For 16 crystals that contain nitrogen, the density, formation energy and volume per atom are given in the following table. The values were obtained from calculations with PBEsol in Quantum ESPRESSO. The mean atomic mass is not calculated in the same way as the other columns. It is obtained from the formula alone.

```
crystal,density (g/cm³),formation energy (eV/atom),volume per atom (Å³),mean atomic mass (u)
Ge5SnN8 (I-4),5.93,-0.0593,11.879,42.4
ZrHf4N5 (R-3m),12.69,-1.9629,11.454,87.5
TaNb3PN3 (Pm),9.32,-1.0830,11.869,66.6
TaWN2 (Pmm2),15.79,-0.8473,10.329,98.2
Ta3VN4 (P-6m2),13.33,-1.3348,10.119,81.2
Sc2AgSiN4 (P-6m2),4.79,-0.8731,12.227,35.2
Zr4CN3 (Pmmm),7.23,-1.7400,12.027,52.4
Ta2WMoCN (Pm),14.49,-0.5198,12.753,111.3
Nb2V2CN3 (P3m1),7.33,-0.9711,9.680,42.7
Sc2InN3 (P-3m1),5.89,-1.3282,11.596,41.1
Li2ZrN2 (P-3m1),4.44,-1.2633,9.966,26.6
MnCN2 (P-6m2),3.60,-0.0219,10.954,23.7
ZrTi2N3 (P2/m),6.21,-1.9021,10.202,38.2
Al3PN2 (I-4m2),2.94,-0.9522,13.177,23.3
TlNO3 (R3m),5.23,-0.6563,16.925,53.3
Zr7HfN8 (C2/m),8.22,-1.9719,11.736,58.1
```

When the crystals are compared in pairs, the one with the higher density usually also has the higher mean atomic mass. An exception to this tendency is formed by ZrTi2N3 and TlNO3. The density of ZrTi2N3 is higher (6.21 g/cm³ against 5.23 g/cm³), yet its mean atomic mass (38.2 u) is lower than that of TlNO3 (53.3 u). Why is TlNO3 less dense than ZrTi2N3 when its atoms are heavier? The atoms of TlNO3 take up more room (16.925 Å³ compared with 10.202 Å³), and this outweighs the greater mass.